Crystals that contain cobalt and their calculated density and volume per atom

Calculations with the unnamed plane-wave code at the r2SCAN level yielded the density and volume per atom reported below for 12 crystals that contain cobalt. Unlike the other columns, the mean atomic mass was obtained from the formula rather than from the calculations.

```
crystal      structure  density (g/cm³)  mean atomic mass (u)  volume per atom (Å³)
Ti4CoIr7          C2/m           14.473                 133.0                  15.3
Co7PtSiGe7          Cm            9.047                  71.5                  13.1
CoCuSbP           P3m1            7.319                  68.8                  15.6
NbV5CoRh          Pmm2            7.820                  63.7                  13.5
CoNi         CsCl type            8.915                  58.8                  11.0
Fe5Co3Ni2         Cmmm            8.312                  57.3                  11.5
Nb3Al5Co4           Pm            6.491                  54.1                  13.8
TiNb2Al5Co4         Pm            6.120                  50.4                  13.7
Li2CdCo6Si3       Cmmm            6.931                  47.0                  11.3
CoNiSi2         P4/mmm            6.820                  43.4                  10.6
MgCo2Si        Heusler            6.314                  42.6                  11.2
CoHO2             Pnnm            5.637                  23.0                   6.8
```

Across the table, the mean atomic mass generally follows the volume per atom: where the volume per atom is larger, the mean atomic mass is usually higher too. For Nb3Al5Co4 and Co7PtSiGe7 the tendency does not hold. With 13.8 Å³, the volume per atom of Nb3Al5Co4 is larger than the 13.1 Å³ of Co7PtSiGe7, yet its mean atomic mass, 54.1 u, is lower than 71.5 u. Although Ti4CoIr7 and CoCuSbP have nearly the same volume per atom (15.3 Å³ and 15.6 Å³), their mean atomic masses differ clearly, at 133.0 u and 68.8 u.